Calculated values of band gaps, crystals that contain lead

The following 7 crystals that contain lead were calculated with MS2 in VASP. The table gives their band gaps. The crystal structures were relaxed with r2SCAN+rVV10 before these calculations. Unlike the other columns, the mean atomic mass follows from the formula alone. Whether each of these crystals can actually be made is not shown by such calculations, and some exist only on paper.

| crystal | structure | mean atomic mass (u) | band gap (eV) |
|---|---|---|---|
| TaSnPbC | R3m | 130 | 0.000 |
| SiSnPbC | R3m | 92 | 0.000 |
| SiPbTeC | R3m | 94 | 0.313 |
| Pb4Se3S | P4/mmm | 137 | 0.369 |
| Pb4TeSe2S | Pm | 143 | 0.397 |
| Pb4Se3S | Pmm2 | 137 | 0.409 |
| GeSnPb2F8 | P4mm | 63 | 3.428 |

Crystals that contain carbon, 3 in total, average 0.104 eV in band gap, compared with 1.151 eV for the remaining ones. The mean atomic mass and the band gap show no clear relation in this table.